**Table of defect formation energy, maximum shift of a host atom and outward shift of the neighbours for arsenic vacancies**

The following table collects the calculated defect formation energy, maximum shift of a host atom and outward shift of the neighbours of 8 arsenic vacancies. The calculations were carried out in CP2K 2026.2 at the PBE level.

```json
[
  {"crystal": "NaCuAs", "crystal structure": "P6_3/mmc", "defect": "As vacancy, cell of 23 atoms", "defect formation energy (eV)": 1.48, "max. shift of a host atom (Å)": 0.4, "mean outward shift of neighbours (Å)": 0.4},
  {"crystal": "RuOsAs4", "crystal structure": "P2/m", "defect": "As vacancy (next to 1 As, 2 Os and 1 Ru), cell of 23 atoms", "defect formation energy (eV)": 3.31, "max. shift of a host atom (Å)": 0.3, "mean outward shift of neighbours (Å)": 0.2},
  {"crystal": "Sn4As3P", "crystal structure": "Pm-3m", "defect": "As vacancy, cell of 31 atoms", "defect formation energy (eV)": 0.88, "max. shift of a host atom (Å)": 0.0, "mean outward shift of neighbours (Å)": 0.0},
  {"crystal": "GeAsSe", "crystal structure": "–", "defect": "As vacancy, sheet, cell of 23 atoms", "defect formation energy (eV)": 1.53, "max. shift of a host atom (Å)": 0.9, "mean outward shift of neighbours (Å)": 0.0},
  {"crystal": "CoNiSi2As2", "crystal structure": "R3m", "defect": "As vacancy (next to 3 Co, 1 Ni and 6 Si), cell of 23 atoms", "defect formation energy (eV)": 1.11, "max. shift of a host atom (Å)": 0.2, "mean outward shift of neighbours (Å)": -0.1},
  {"crystal": "Sn4As3", "crystal structure": "R-3m", "defect": "As vacancy (site 1 of 2), cell of 27 atoms", "defect formation energy (eV)": 0.94, "max. shift of a host atom (Å)": 0.2, "mean outward shift of neighbours (Å)": -0.1},
  {"crystal": "Ga3Sb2As", "crystal structure": "Imm2", "defect": "As vacancy, cell of 29 atoms", "defect formation energy (eV)": 2.79, "max. shift of a host atom (Å)": 0.6, "mean outward shift of neighbours (Å)": -0.2},
  {"crystal": "In2AsP", "crystal structure": "P-4m2", "defect": "As vacancy, cell of 31 atoms", "defect formation energy (eV)": 2.37, "max. shift of a host atom (Å)": 0.4, "mean outward shift of neighbours (Å)": -0.3}
]
```

The highest defect formation energy in the table belongs to the As vacancy in RuOsAs4, with 3.31 eV, and the lowest to the As vacancy in Sn4As3P, with 0.88 eV. A larger maximum shift of a host atom goes, as a rule, with a higher defect formation energy. Of the As vacancy in GeAsSe and the As vacancy in RuOsAs4, it is the As vacancy in GeAsSe that has the larger maximum shift of a host atom (0.9 Å, against 0.3 Å for the As vacancy in RuOsAs4). Its defect formation energy, however, is lower: 1.53 eV against 3.31 eV.

Each defect is neutral, and its energy is computed for atoms exchanged with the pure elements.